# Calculated band gap and volume per atom of crystals of space group Fm-3m

All entries in the table come from vdW-DF-C09 calculations in SIESTA and give the band gap and volume per atom of 8 crystals of space group Fm-3m.

| crystal | band gap (eV) | volume per atom (Å³) |
|---|---|---|
| Cs2AgBiCl6 | 1.7 | 30.833 |
| Cs2MnTlH6 | 0.0 | 16.497 |
| Cd7Ag | 0.0 | 19.925 |
| Li3Sb | 0.7 | 17.558 |
| Li3As | 1.2 | 14.468 |
| Li3Bi | 0.4 | 18.949 |
| InCu7 | 0.0 | 12.585 |
| K2AgWBr6 | 0.0 | 29.107 |

No clear trend connects band gap with volume per atom in this set. Such calculations leave open whether all of these crystals can be made. Several are so far only on paper.